The table lists the work function, density of states near the Fermi level and net spin moment per atom of 8 films that contain cobalt. All values were calculated with LDA in GPAW. The structures used here come from an earlier relaxation with PBE.

<table>
<tr><th>crystal</th><th>crystal structure</th><th>film</th><th>work function (eV)</th><th>DOS within 0.2 eV of the Fermi level (states/eV per atom)</th><th>net moment per atom (μB)</th></tr>
<tr><td>ZrCoH3(100)</td><td>Cmcm</td><td>3.5 Å</td><td>3.967</td><td>0.5</td><td>0.225</td></tr>
<tr><td>AlCo(11-20)</td><td>R-3m</td><td>5.4 Å</td><td>4.350</td><td>1.0</td><td>0.359</td></tr>
<tr><td>FeCoN(100)</td><td>Pmn2_1</td><td>4.2 Å</td><td>4.332</td><td>1.3</td><td>0.839</td></tr>
<tr><td>CoAg(11-20)</td><td>WC type</td><td>6.8 Å</td><td>4.625</td><td>1.2</td><td>0.855</td></tr>
<tr><td>TiFeCo2(110)</td><td>–</td><td>8 Å, Ti at the surface</td><td>4.569</td><td>0.9</td><td>1.077</td></tr>
<tr><td>Fe3CoB2(110)</td><td>Fmm2</td><td>7.2 Å</td><td>4.412</td><td>0.9</td><td>1.124</td></tr>
<tr><td>AlFeCo2(110)</td><td>–</td><td>8 Å, Al at the surface</td><td>4.895</td><td>0.7</td><td>1.229</td></tr>
<tr><td>FeCo(11-20)</td><td>R-3m</td><td>5.1 Å</td><td>3.758</td><td>1.3</td><td>2.213</td></tr>
</table>

FeCo(11-20) has the largest net spin moment per atom in the table, at 2.213 μB. ZrCoH3(100) has the smallest net spin moment per atom, at 0.225 μB. For these crystals, the work function does not follow the net spin moment per atom in any clear way. The mean net spin moment per atom is 1.296 μB for the 5 crystals that contain iron. It is 0.480 μB for the other crystals.